### The volume per atom, Young's modulus and longitudinal speed of sound of crystals of space group P4/mmm

Using UPET with PET-OMAD-S, the volume per atom, Young's modulus and longitudinal speed of sound were computed for 19 crystals of space group P4/mmm. The table below summarises the results. The column of mean atomic mass followed from the formula alone and was not part of the calculated results.

```
crystal,volume per atom (Å³),Young's modulus (GPa),longitudinal speed of sound (km/s),mean atomic mass (u)
TaPtSi2,14.3,154,4.7,108
Na4SeS,24.5,38,4.4,34
Ba2TiMoO6,12.8,254,6.8,51
BaSrZr2O6,14.3,225,6.9,50
SrCaO2,15.3,158,6.5,40
LiAs,15.7,56,4.5,41
Sc2AlGaN4,10.2,383,9.3,30
VWSi2Ge2,13.7,329,6.4,73
CsRbI2,52.4,12,2.1,118
LuAl2InAs4,20.6,73,4.2,80
Sc2BiSb,25.3,92,4.1,105
La2SeS,25.8,52,3.7,97
NbRhIr2,14.5,432,5.5,145
ScAlIr2,14.7,261,5.1,114
K2ICl,37.4,19,3.0,60
Ba2VInO6,13.5,198,6.1,54
Sc2AgRh,17.5,111,4.9,75
ScHfRu2,16.1,192,4.9,106
WMoO6,13.7,306,8.2,47
```

The volume per atom and the longitudinal speed of sound generally moved in opposite directions: a larger volume per atom mostly went with a lower longitudinal speed of sound. Compared with Ba2VInO6, BaSrZr2O6 had a larger volume per atom, 14.3 Å³ against 13.5 Å³, and yet a higher longitudinal speed of sound, 6.9 km/s against 6.1 km/s, contrary to the tendency.